Density of states near the Fermi level, substitution energy and change in volume per atom of arsenic-doped crystals that contain silicon: calculated values

Calculations with PBEsol in the unnamed code gave the density of states near the Fermi level, substitution energy and change in volume per atom for 18 arsenic-doped crystals that contain silicon, which are tabulated below.

```
crystal      crystal structure                      defect  DOS within 0.4 eV of the Fermi level (states/eV per atom)  substitution energy (eV)  change in volume (%)
Si5Ge3C2                    Cm  As-doped, cell of 30 atoms                                                      0.136                      -0.1                  -0.3
SiGe3Sn2                  P3m1  As-doped, cell of 24 atoms                                                      0.157                       0.2                   0.6
SiSn                       R3m  As-doped, cell of 32 atoms                                                      0.170                      -0.1                  -0.9
Pd2Si                    P-62m  As-doped, cell of 27 atoms                                                      0.197                       0.8                   0.9
Si5Sn3                      P1  As-doped, cell of 32 atoms                                                      0.214                       0.3                   0.7
NiPdSi                    Amm2  As-doped, cell of 27 atoms                                                      0.226                       1.1                   1.0
Co2NiSi6                 P-3m1  As-doped, cell of 36 atoms                                                      0.239                       1.0                   1.1
Nb2WSi3C6                 P3m1  As-doped, cell of 48 atoms                                                      0.293                       1.9                   2.8
Pt2Si3                P6_3/mmc  As-doped, cell of 40 atoms                                                      0.313                       0.6                   0.7
CoNiSi2                 Pmc2_1  As-doped, cell of 32 atoms                                                      0.340                       0.6                   0.8
HfTi3Si8                  C222  As-doped, cell of 36 atoms                                                      0.340                       0.0                   0.4
Ni6Pt2Si3Ge                 Pm  As-doped, cell of 24 atoms                                                      0.346                       1.5                   3.3
YSi2                  I4_1/amd  As-doped, cell of 30 atoms                                                      0.411                       0.1                   1.1
Hf2Ni2Si3                 Cmcm  As-doped, cell of 28 atoms                                                      0.429                       0.8                   0.7
HfNi2Si2                I4/mmm  As-doped, cell of 45 atoms                                                      0.522                       0.7                   0.4
Hf3Si2                  P4/mbm  As-doped, cell of 30 atoms                                                      0.642                      -0.2                   0.3
Nb5Si3                P6_3/mcm  As-doped, cell of 32 atoms                                                      0.657                       0.0                   0.2
Zr3Ti3SiGe2              P-62m  As-doped, cell of 54 atoms                                                      0.713                      -0.9                  -0.2
```

- Among these crystals, the substitution energy was highest for As-doped Nb2WSi3C6, with 1.9 eV, and lowest for As-doped Zr3Ti3SiGe2, with -0.9 eV.
- A larger change in volume per atom was, as a rule, accompanied by a higher substitution energy.
- Against this tendency, the change in volume per atom of As-doped YSi2 (1.1 %) exceeded that of As-doped Hf2Ni2Si3 (0.7 %), while the substitution energy of As-doped YSi2, at 0.1 eV, was lower than that of As-doped Hf2Ni2Si3, at 0.8 eV.
- Grouping the crystals showed a mean substitution energy of 0.9 eV for the 6 that contain nickel, against 0.2 eV for all others.

The defects were treated as neutral, and their energies refer to atoms exchanged with the pure elements.